For 11 crystals of space group P-6m2, the density of states near the Fermi level, density and mean nearest-neighbour distance were calculated with LDA, using GPAW. The results are gathered in the table below. The mean atomic mass in the table is not a result of the calculations. It follows directly from the formula.

```
crystal    DOS within 0.2 eV of the Fermi level (states/eV per atom)  density (g/cm³)  mean nearest-neighbour distance (Å)  mean atomic mass (u)
Ag3Ge                                                          0.278             10.1                                 2.83                 99.06
MgHgSe2                                                        0.095              6.2                                 2.61                 95.71
NiIrRu2                                                        0.999             14.9                                 2.55                113.26
TaSnS4                                                         0.473              6.1                                 2.51                 71.32
NbSeS                                                          0.881              5.8                                 2.51                 67.98
MgCuSe2                                                        0.422              4.9                                 2.48                 61.45
CaYGeH                                                         0.128              4.0                                 2.45                 50.66
NbWS4                                                          0.413              6.4                                 2.41                 67.50
VReS4                                                          0.800              6.4                                 2.34                 60.90
Ti4AlGeC2                                                      0.381              5.0                                 2.25                 39.39
ZnFeO2                                                         0.687              5.8                                 1.95                 38.31
```

If we compare the mean nearest-neighbour distance with the mean atomic mass, we see a general tendency for a larger mean nearest-neighbour distance to come with a higher mean atomic mass. Ag3Ge and NiIrRu2 are one example that goes against this tendency. Ag3Ge has the larger mean nearest-neighbour distance (2.83 Å against 2.55 Å), but its mean atomic mass is lower: 99.06 u against 113.26 u.